Minimum direct gap, density and volume per atom of crystals of space group P-3m1

Using VASP 6.6.1 at the LAK level, the minimum direct gap, density and volume per atom were computed for 13 crystals of space group P-3m1, and the table below reports them. While the other values are calculated, the mean atomic mass is simply obtained from the chemical formula.

```
crystal,minimum direct gap (eV),density (g/cm³),volume per atom (Å³),mean atomic mass (u)
Cs2NaI3,4.029,3.75,49.44,111.58
Ba3SeO2,2.291,5.46,26.50,87.16
CaCd2As2,0.991,5.42,25.39,82.95
CaMg2As2,2.746,3.36,23.58,47.71
HfSiO4,3.798,3.38,22.17,45.10
SnSiO4,2.334,2.67,21.88,35.13
Mg3As2,2.114,3.46,21.39,44.55
AlAuSe2,0.928,7.43,21.34,95.47
K3NaTe2O8,3.294,3.64,17.05,37.39
Ca2HN,2.098,2.39,16.53,23.79
Ca2NF,1.621,2.96,15.85,28.29
Ce2HfO6,1.841,7.99,12.81,61.64
Li2ScRhO4,1.897,3.77,12.42,28.22
```

The two properties tend to move together: where the volume per atom is larger, the mean atomic mass is usually higher too. The tendency does not hold for SnSiO4 and Ce2HfO6. Here the crystal with the larger volume per atom is SnSiO4 (21.88 Å³ against 12.81 Å³), but the mean atomic mass of SnSiO4 (35.13 u) is lower than that of Ce2HfO6 (61.64 u).